## Results for films with (11-20) faces: mean nearest-neighbour distance, maximum atomic spin moment and surface energy

For 9 films with (11-20) faces, the mean nearest-neighbour distance, maximum atomic spin moment and surface energy were calculated with PBEsol, using VASP, and are collected in the table.

\begin{tabular}{lrrrrr}
\hline
crystal & crystal structure & film & mean nearest-neighbour distance (Å) & max. spin moment of an atom (μB) & surface energy (J/m²) \\
\hline
LaGdO3(11-20) & P3m1 & 7.6 Å & 2.2305 & 6.773 & 1.147 \\
CaMn2P2(11-20) & P-3m1 & 3.7 Å & 2.3438 & 2.801 & 1.357 \\
CoNiRu(11-20) & P3m1 & 3.8 Å & 2.3508 & 1.715 & 2.831 \\
CoNiPt(11-20) & P3m1 & 3.9 Å & 2.3811 & 2.004 & 2.420 \\
Al3Co(11-20) & R-3m & 4.2 Å & 2.4642 & 1.382 & 1.601 \\
CoPd(11-20) & R-3m & 7.9 Å & 2.4739 & 2.006 & 2.057 \\
FePt(11-20) & R-3m & 8.1 Å & 2.5576 & 3.055 & 2.299 \\
FeMo2(11-20) & CdI2 type & 10.9 Å & 2.5754 & 2.408 & 2.842 \\
NaPrS2(11-20) & R-3m & 4.1 Å & 2.6405 & 1.927 & 0.702 \\
\hline
\end{tabular}

The maximum atomic spin moment is largest for LaGdO3(11-20) and smallest for Al3Co(11-20), with values of 6.773 μB and 1.382 μB respectively. No clear relation between the mean nearest-neighbour distance and the maximum atomic spin moment is seen in this table.